Survey of volume per atom and density in crystals of space group P-3m1

This table brings together the volume per atom and density of 19 crystals of space group P-3m1. The numbers come from calculations with PBEsol in the unnamed code. The mean atomic mass listed for each crystal is fixed by its formula and is not an outcome of the calculations.

| crystal | volume per atom (Å³) | density (g/cm³) | mean atomic mass (u) |
|---|---|---|---|
| Al2O3 | 12.3 | 2.75 | 20 |
| Mg2NCl | 14.5 | 2.81 | 25 |
| Si2Ge | 20.8 | 3.42 | 43 |
| C | 5.6 | 3.56 | 12 |
| TiSi | 14.7 | 4.30 | 38 |
| CaCu2S2 | 16.5 | 4.65 | 46 |
| La2S3 | 25.6 | 4.86 | 75 |
| Y3Te2Se | 26.4 | 6.31 | 100 |
| GeSb4Te4 | 29.8 | 6.63 | 119 |
| Ti2TeSe | 18.8 | 6.66 | 76 |
| Cr2C | 9.5 | 6.74 | 39 |
| AlNi2 | 11.2 | 7.14 | 48 |
| Gd2O3 | 13.8 | 8.69 | 72 |
| Mn | 10.3 | 8.82 | 55 |
| Rh3Si2 | 13.7 | 8.87 | 73 |
| Ni | 10.4 | 9.38 | 59 |
| PtTe2 | 23.0 | 10.83 | 150 |
| Ru | 13.3 | 12.58 | 101 |
| Pt | 15.1 | 21.48 | 195 |

The density spans from 2.75 g/cm³ for Al2O3 up to 21.48 g/cm³ for Pt. Crystals with a higher mean atomic mass mostly have a higher density as well, though the trend is not strict. Compare GeSb4Te4 with Ni: the mean atomic mass is higher for GeSb4Te4 (119 u against 59 u), while the density is lower (6.63 g/cm³ against 9.38 g/cm³). Why is GeSb4Te4 less dense than Ni when its atoms are heavier? Each atom takes up more room (29.8 Å³ against 10.4 Å³), and that outweighs the extra mass. Y3Te2Se and Mn break the pattern as well: Y3Te2Se has the higher mean atomic mass (100 u against 55 u), yet its density is lower than that of Mn (6.31 g/cm³ against 8.82 g/cm³). Y3Te2Se is the less dense of the two even though its atoms are heavier. The reason is that they take up more room, with a volume per atom of 26.4 Å³ against 10.3 Å³ for Mn.